Computed band gap and ionisation energy of films that contain hafnium

This table lists band gap and ionisation energy for 15 films that contain hafnium. All values were calculated with HSE06@PBE in GPAW. The structures used here come from an earlier relaxation with PBEsol.

```
crystal           crystal structure                    film  band gap (eV)  ionisation energy (eV)
HfC(110)                zinc blende                   7.1 Å           1.03                    3.73
Hf3Sn3Se4O8(010)                  –  7 Å, Se at the surface           1.42                    6.27
Hf3Se2O4(100)                     –  8 Å, Se at the surface           1.69                    6.09
HfSiC2(11-20)                  P3m1                   8.3 Å           1.77                    4.42
ZrHfS4(010)                  P2_1/c                   9.4 Å           1.83                    6.94
RbHfAgTe3(010)               P2_1/m                   8.3 Å           1.92                    5.02
HfSO(001)                     P2_13                  11.3 Å           3.31                    5.74
HfSnO4(010)                  P2_1/m                   3.5 Å           4.52                    9.01
Zr2Hf3O10(001)                    –  8 Å, Zr at the surface           4.92                    6.29
Zr3Hf2O10(001)                    –  8 Å, Hf at the surface           5.05                    6.55
Sr2ZrHfO6(100)                 I4/m                   8.6 Å           5.27                    7.12
SrHfO3(100)                  I4/mcm                   8.6 Å           5.27                    7.21
Y2HfGeO7(010)                    Cm                  13.9 Å           5.31                    6.94
ZrHfO4(110)                  I4_1/a                   3.6 Å           5.57                    7.26
Cs2HfCl6(111)                 Fm-3m                   5.9 Å           5.93                    7.83
```

- Crystals with a larger band gap mostly have a higher ionisation energy as well.
- Compare Y2HfGeO7(010) with HfSnO4(010). The band gap of Y2HfGeO7(010), 5.31 eV, is larger than the 4.52 eV of HfSnO4(010). The ionisation energy of Y2HfGeO7(010), 6.94 eV, is lower than the 9.01 eV of HfSnO4(010). This goes against the tendency.
- The 10 crystals that contain oxygen have a mean band gap of 4.23 eV. The others have a mean of 2.50 eV.